## A comparison of hydrogen vacancies in crystals that contain hydrogen by maximum shift of a host atom and outward shift of the neighbours

My calculations with PBEsol in GPAW 26.7.0 gave the maximum shift of a host atom and outward shift of the neighbours of the 14 hydrogen vacancies in crystals that contain hydrogen shown in the table.

| crystal | crystal structure | defect | max. shift of a host atom (Å) | mean outward shift of neighbours (Å) |
|---|---|---|---|---|
| CsCaH3 | cubic perovskite | H vacancy, cell of 39 atoms | 0.043 | 0.029 |
| Li4PH | C2/c | H vacancy, cell of 23 atoms | 0.079 | 0.075 |
| CsKMnH6 | F-43m | H vacancy, cell of 35 atoms | 0.271 | 0.197 |
| Sr2H2BrCl | P4mm | H vacancy, cell of 23 atoms | 0.033 | 0.031 |
| AgH | wurtzite | H vacancy, cell of 35 atoms | 0.135 | -0.128 |
| LiSrH3 | cubic perovskite | H vacancy, cell of 39 atoms | 0.036 | 0.012 |
| BaHCl | P4/nmm | H vacancy, cell of 23 atoms | 0.029 | 0.028 |
| NaH | rock salt | H vacancy, cell of 53 atoms | 0.055 | 0.055 |
| LiH | R-3m | H vacancy, −2.4% biaxial strain in the (111) plane, cell of 53 atoms | 0.044 | 0.043 |
| LuH2 | I4/mmm | H vacancy, −2% biaxial strain in the (001) plane, cell of 23 atoms | 0.018 | 0.001 |
| LiHS | Pmc2_1 | H vacancy (site 1 of 2), cell of 23 atoms | 0.335 | 0.335 |
| RbH | rock salt | H vacancy, cell of 31 atoms | 0.104 | 0.104 |
| LiAlH4 | Cmm2 | H vacancy (site 1 of 2), +0.75% biaxial strain in the (110) plane, cell of 47 atoms | 1.437 | 1.435 |
| TiH2 | fluorite | H vacancy, cell of 47 atoms | 0.034 | -0.034 |

There is a rough trend in the table. The crystals with a larger outward shift of the neighbours usually also have a larger maximum shift of a host atom. An example that breaks the pattern is the H vacancy in Sr2H2BrCl compared with the H vacancy in AgH. Its outward shift of the neighbours (0.031 Å) is larger than that of the H vacancy in AgH (-0.128 Å), and still its maximum shift of a host atom (0.033 Å) is smaller than the 0.135 Å of the H vacancy in AgH. I split the table into the 5 crystals that contain lithium and the rest. The first group has a mean outward shift of the neighbours of 0.380 Å, the second one of 0.031 Å.